Table of crystals of space group Fm-3m with their computed effective electron mass and band gap

What you see in the table are the effective electron mass and band gap of 13 crystals of space group Fm-3m, calculated with PBE using FLEUR. Before any of this, the structures had already been relaxed with PBEsol. The mean atomic mass is not a calculated result. It follows directly from the formula.

```
crystal     mean atomic mass (u)  electron mass (mₑ)  band gap (eV)
Cs3Sb                      130.1               0.170            1.0
CsRbCd2Br6                  92.3               0.158            0.8
K3Bi                        81.6               0.052            0.3
Cs2AgSbCl6                  70.8               0.358            1.2
Cs2CdPbF6                   69.9               0.673            3.7
Cs2TaNbO6                   63.6               0.411            1.6
CsKCd2Cl6                   61.0               0.252            1.9
K2NbBiO6                    47.6               0.253            0.5
K2TeCl6                     46.5               0.534            2.4
Li2TaNbO6                   38.4               0.408            2.1
KLaTi2O6                    37.0               0.567            1.8
Li3Sb                       35.6               0.365            0.7
K2MgZnF6                    28.2               0.524            5.8
```

The effective electron mass and the band gap mostly go up together here. Where the effective electron mass is larger, the band gap is usually larger too. One pair that breaks the pattern is Li3Sb and CsKCd2Cl6. The effective electron mass of Li3Sb is 0.365 mₑ and that of CsKCd2Cl6 is 0.252 mₑ, yet the band gap of Li3Sb, 0.7 eV, is smaller than the 1.9 eV of CsKCd2Cl6. Of all the crystals here, Cs2CdPbF6 has the largest effective electron mass, at 0.673 mₑ, and K3Bi has the smallest, at 0.052 mₑ. Take K2TeCl6 and K2MgZnF6, with effective electron mass values of 0.534 mₑ and 0.524 mₑ. Those are nearly the same, but the band gap comes out as 2.4 eV for K2TeCl6 and 5.8 eV for K2MgZnF6.

Band gaps calculated with PBE are usually smaller than measured ones.